For each of 8 crystals of three elements, the workflow calculated the basal-plane lattice thermal conductivity at 300 K and maximum zone-centre phonon frequency without LO shift with PBEsol, using VASP. The results are collected in the following table.

| crystal | basal-plane lattice thermal conductivity at 300 K (W/(m K)) | max. phonon at Γ, no LO shift (cm⁻¹) |
|---|---|---|
| KInTe2 (I4/mcm) | 0.8 | 183.53 |
| ZnHgS2 (P6_3mc) | 2.5 | 329.80 |
| La2TeO2 (I4/mmm) | 9.9 | 419.73 |
| Al5Sb3P2 (R3m) | 22.6 | 430.30 |
| Sc2InN3 (I-4m2) | 52.5 | 623.66 |
| Ga2InN3 (I-4m2) | 96.8 | 642.66 |
| Mg5ZnO6 (P4/mmm) | 23.8 | 648.29 |
| TiSiC2 (R3m) | 130.4 | 752.71 |

- Of the crystals in the table, TiSiC2 has the highest maximum zone-centre phonon frequency without LO shift, at 752.71 cm⁻¹, and KInTe2 the lowest maximum zone-centre phonon frequency without LO shift, at 183.53 cm⁻¹.
- Comparing the columns shows that a higher maximum zone-centre phonon frequency without LO shift mostly accompanies a higher basal-plane lattice thermal conductivity at 300 K, even if the pattern has exceptions.
- The comparison between Sc2InN3 and Mg5ZnO6 departs from this pattern, since Sc2InN3 has the higher basal-plane lattice thermal conductivity at 300 K, 52.5 W/(m K) against 23.8 W/(m K), while its maximum zone-centre phonon frequency without LO shift is lower, 623.66 cm⁻¹ against 648.29 cm⁻¹.